Results for crystals that contain arsenic: band gap, mean nearest-neighbour distance and density

The table lists the band gap, mean nearest-neighbour distance and density of 14 crystals that contain arsenic, as calculated with r2SCAN+D3(BJ)-ATM in the unnamed plane-wave code.

```
crystal	band gap (eV)	mean nearest-neighbour distance (Å)	density (g/cm³)
Zr2AsN (P4/mmm)	0.0	2.536	6.892
In6Sb2As3P (Cm)	0.0	2.726	6.632
GaIn3Sb2AsP (Pm)	0.2	2.557	5.468
In4As3P (Cmm2)	0.4	2.592	5.406
GaIn3As3P (Amm2)	0.4	2.502	5.344
GaAs (wurtzite)	1.1	2.442	5.341
Ag3AsS4 (Pmn2_1)	1.0	2.308	4.978
TaAsBr8 (P2/m)	0.6	2.510	4.938
Al2Ga2InAs5 (Imm2)	1.3	2.469	4.803
Al2SbAs (P3m1)	1.0	2.516	4.035
Al3As2P (Cmc2_1)	2.2	2.393	3.317
Al4B4As3PN4 (P-6m2)	0.4	1.844	3.086
Al3AsP2 (Cmc2_1)	2.2	2.378	2.859
AlB5AsN5 (Cm)	0.0	1.530	2.508
```

Crystals with a higher density mostly have a larger mean nearest-neighbour distance as well. Not all crystals follow this pattern. For GaAs, the density is 5.341 g/cm³ and thus higher than the 4.035 g/cm³ of Al2SbAs, while the mean nearest-neighbour distance of GaAs (2.442 Å) is smaller than that of Al2SbAs (2.516 Å). In6Sb2As3P shows the largest mean nearest-neighbour distance of the table and AlB5AsN5 the smallest.